## Band gaps for a set of crystals that contain iodine

This table holds calculated band gaps for 7 crystals that contain iodine. The calculations were done in the unnamed plane-wave code at the PBE level. One column, the mean atomic mass, comes from the formula rather than from the calculations.

```
crystal         band gap (eV)  mean atomic mass (u)
KI (WC type)              3.6                 83.00
Be2TeI (P-6m2)            0.0                 68.13
KSi4I3 (Pm-3m)            0.0                 66.52
Be3I (I4/mmm)             0.0                 38.48
KI (P-3m1)                3.7                 83.00
Al3S4I (I4)               2.1                 42.01
Tl3ICl2 (P3m1)            2.8                135.16
```

If one sorts the crystals by mean atomic mass, the band gap mostly increases along with it: a higher mean atomic mass tends to come with a larger band gap. The tendency does not hold for Be2TeI and Al3S4I. With 68.13 u against 42.01 u, Be2TeI has the higher mean atomic mass, but with 0.0 eV against 2.1 eV, its band gap is smaller.